## Table of calculated ionisation energy, band gap and electron affinity for single layers that contain sulfur

For 10 single layers that contain sulfur, the ionisation energy, band gap and electron affinity were calculated with HSE03. The calculations were performed with VASP, and the results are collected in the table. Prior to these calculations, all structures had been relaxed with PBE.

| crystal | ionisation energy (eV) | band gap (eV) | electron affinity (eV) |
|---|---|---|---|
| TiSn3SeS7 | 6.96 | 1.08 | 5.874 |
| ZrSn3SeS7 | 7.02 | 1.21 | 5.816 |
| ZrTiSnS6 | 6.92 | 1.14 | 5.785 |
| HfSn3SeS7 | 7.05 | 1.28 | 5.772 |
| ZrTiPtS6 | 6.55 | 1.53 | 5.022 |
| Zr3Se5S | 6.13 | 1.14 | 4.989 |
| Hf2SeS3 | 6.49 | 1.51 | 4.985 |
| In8Se5S3 | 6.44 | 2.14 | 4.297 |
| Sb2S3 | 5.83 | 1.65 | 4.185 |
| Ge2SeS | 4.94 | 1.74 | 3.205 |

With 2.14 eV, In8Se5S3 has the largest band gap of all crystals in the table, whereas the band gap of TiSn3SeS7 is smallest, at 1.08 eV. Where the band gap is larger, the electron affinity is mostly smaller. One deviation from the trend is found when HfSn3SeS7 is compared with Zr3Se5S: with a larger band gap (1.28 eV against 1.14 eV), HfSn3SeS7 nevertheless has an electron affinity that is larger (5.772 eV against 4.989 eV).